This page gives calculated minimum direct gap and density for 12 crystals that contain oxygen. The calculations were done in VASP at the r2SCAN+rVV10 level. The mean atomic mass is simply derived from the formula, so it does not depend on the calculations.

```json
[
  {"crystal": "BiBrO (P4/nmm)", "minimum direct gap (eV)": 2.7, "density (g/cm³)": 8.09, "mean atomic mass (u)": 102},
  {"crystal": "Bi2BrClO2 (P4mm)", "minimum direct gap (eV)": 3.1, "density (g/cm³)": 7.93, "mean atomic mass (u)": 94},
  {"crystal": "ScBiO3 (R3c)", "minimum direct gap (eV)": 3.6, "density (g/cm³)": 7.37, "mean atomic mass (u)": 60},
  {"crystal": "ZnO (wurtzite)", "minimum direct gap (eV)": 1.2, "density (g/cm³)": 5.73, "mean atomic mass (u)": 41},
  {"crystal": "Ga3In3WO12 (R3)", "minimum direct gap (eV)": 3.0, "density (g/cm³)": 7.22, "mean atomic mass (u)": 49},
  {"crystal": "LaLuO3 (P6_3/mmc)", "minimum direct gap (eV)": 3.6, "density (g/cm³)": 7.48, "mean atomic mass (u)": 72},
  {"crystal": "HfO2 (rutile)", "minimum direct gap (eV)": 4.5, "density (g/cm³)": 9.45, "mean atomic mass (u)": 70},
  {"crystal": "CdH2O2 (P-3m1)", "minimum direct gap (eV)": 2.6, "density (g/cm³)": 5.01, "mean atomic mass (u)": 29},
  {"crystal": "YMgNO (P4/mmm)", "minimum direct gap (eV)": 1.5, "density (g/cm³)": 4.72, "mean atomic mass (u)": 36},
  {"crystal": "LaScAl2O6 (P4/mmm)", "minimum direct gap (eV)": 2.9, "density (g/cm³)": 5.51, "mean atomic mass (u)": 33},
  {"crystal": "ZrHfGe2O8 (I-4m2)", "minimum direct gap (eV)": 4.8, "density (g/cm³)": 6.42, "mean atomic mass (u)": 45},
  {"crystal": "SiPb5O8 (P-1)", "minimum direct gap (eV)": 2.7, "density (g/cm³)": 9.18, "mean atomic mass (u)": 85}
]
```

There is a rough trend that the mean atomic mass is higher where the density is higher. HfO2 and Bi2BrClO2 go the other way. Although the density of HfO2 (9.45 g/cm³) is higher than that of Bi2BrClO2 (7.93 g/cm³), the mean atomic mass of HfO2 (70 u) is lower than that of Bi2BrClO2 (94 u). Bi2BrClO2 is the less dense of the two even though its atoms are heavier. The reason is that they take up more room, with a volume per atom of 19.737 Å³ against 12.333 Å³ for HfO2. HfO2 comes out with the highest density, at 9.45 g/cm³, while YMgNO has the lowest density, at 4.72 g/cm³.